# Calculated elastic constant C11 and elastic constant C44 of crystals of space group P3m1 that contain nitrogen

The following entries cover 8 crystals of space group P3m1 that contain nitrogen. Their elastic constant C11 and elastic constant C44 are calculated values, obtained with r2SCAN in VASP.

```
crystal	C11 (GPa)	C44 (GPa)
ScAlInN3	419.4	118.3
AlBAsN	357.8	78.9
AlBN2	444.6	132.0
GaIn2N3	252.6	54.5
MgGeN2	277.3	60.8
AlBPN	393.7	90.2
AlGa2N3	401.9	100.3
GaAlN2	383.0	107.2
```

The elastic constant C11 ranges from 252.6 GPa for GaIn2N3 to 444.6 GPa for AlBN2. Crystals with a higher elastic constant C44 tend to have a higher elastic constant C11 as well, although the relation is not strict. The tendency does not hold for GaAlN2 and AlBPN. With an elastic constant C44 of 107.2 GPa, GaAlN2 exceeds AlBPN (90.2 GPa), while its elastic constant C11 of 383.0 GPa is lower than the 393.7 GPa of AlBPN.